Ionisation energy, electron affinity and band gap of films with (100) faces: calculated values

For 8 films with (100) faces, the ionisation energy, electron affinity and band gap were computed at the PBEsol+D3(BJ) level with GPAW 26.7.0. The values are given in the table. The geometries were taken from an earlier relaxation with PBEsol.

| crystal | crystal structure | film | ionisation energy (eV) | electron affinity (eV) | band gap (eV) |
|---|---|---|---|---|---|
| SnSiO4(100) | Pmn2_1 | 7.4 Å | 6.49 | 5.90 | 0.590 |
| GeO2(100) | P4_12_12 | 10.0 Å | 8.28 | 5.05 | 3.228 |
| ZnSiO3(100) | C2/m | 5.9 Å | 6.87 | 4.31 | 2.561 |
| AlGa2P3(100) | I-4m2 | 7.7 Å | 5.46 | 4.24 | 1.228 |
| ZnCd2SeS2(100) | Imm2 | 8.1 Å | 5.93 | 4.20 | 1.722 |
| GaIn2Sb3(100) | I-4m2 | 9.0 Å | 4.54 | 4.05 | 0.493 |
| AlIn2SbP2(100) | Imm2 | 4.2 Å | 5.03 | 3.54 | 1.497 |
| KLiZnS2(100) | I-4m2 | 7.8 Å | 5.43 | 2.80 | 2.622 |

Crystals with a larger electron affinity mostly showed a higher ionisation energy as well. Against this tendency, the electron affinity of GaIn2Sb3(100) (4.05 eV) exceeded that of KLiZnS2(100) (2.80 eV), while the ionisation energy of GaIn2Sb3(100), at 4.54 eV, was lower than that of KLiZnS2(100), at 5.43 eV. The largest electron affinity in the table was found for SnSiO4(100), at 5.90 eV, and the smallest for KLiZnS2(100), at 2.80 eV. The 3 crystals that contain oxygen had a mean electron affinity of 5.09 eV, compared with 3.77 eV for the others.